## Computed distance to the site's neighbours and change in volume per atom of point defects in crystals that contain cadmium

This table gives computed distance to the site's neighbours and change in volume per atom for 15 point defects in crystals that contain cadmium. The calculations used r2SCAN as implemented in the unnamed code.

```
crystal        crystal structure                                                               defect  mean distance to neighbours (Å)  change in volume (%)
CdAg2GeTe2Se2                 C2                                           Zn-doped, cell of 32 atoms                           2.5787                 0.047
Cd5Se2S3                     R3m                                                             12.5% Sb                           2.7506                 0.955
CdHgTeSe                     R3m                                           Cl-doped, cell of 28 atoms                           2.9732                 2.003
CdAg2GeTe4                 I-42m                                           Sb-doped, cell of 32 atoms                           2.8656                 1.895
Mg2CdSe3                      Cc                                                             5.56% As                           2.6343                 0.295
CdSnAs2                    P-4m2                                           Se-doped, cell of 32 atoms                           2.7452                 0.837
BeCdGe2As4                   I-4                                           Si-doped, cell of 40 atoms                           2.3931                -0.466
Zn3CdO4                       Pm  Al-doped, −1.5% biaxial strain in the (001) plane, cell of 32 atoms                           1.7891                -0.084
KCdSb                     P4/nmm                                           Te-doped, cell of 24 atoms                           3.1429                 1.936
GaCd2AgTe4                 I-42m                                           Ge-doped, cell of 32 atoms                           2.7462                 0.857
ZnCd5Hg2Se8                   Cm                                            S-doped, cell of 32 atoms                           2.5611                -0.801
Cd4Te3S                     Pmm2                                           Br-doped, cell of 32 atoms                           2.9490                 2.595
Mg2CdHgTe4                  P3m1                                           Bi-doped, cell of 32 atoms                           3.1047                 2.119
InCdSbS                      R3m                                           Ag-doped, cell of 28 atoms                           2.6903                -1.286
CdSiAs2                    I-42d                                            S-doped, cell of 32 atoms                           2.5258                 0.030
```

Crystals with a larger distance to the site's neighbours tend to have a larger change in volume per atom. The trend is not strict. Compare Ag-doped InCdSbS with S-doped CdSiAs2. The distance to the site's neighbours is larger for Ag-doped InCdSbS (2.6903 Å against 2.5258 Å). The change in volume per atom is smaller for Ag-doped InCdSbS (-1.286 % against 0.030 %). At 2.595 %, Br-doped Cd4Te3S shows the largest change in volume per atom of the set. Ag-doped InCdSbS shows the smallest, with -1.286 %.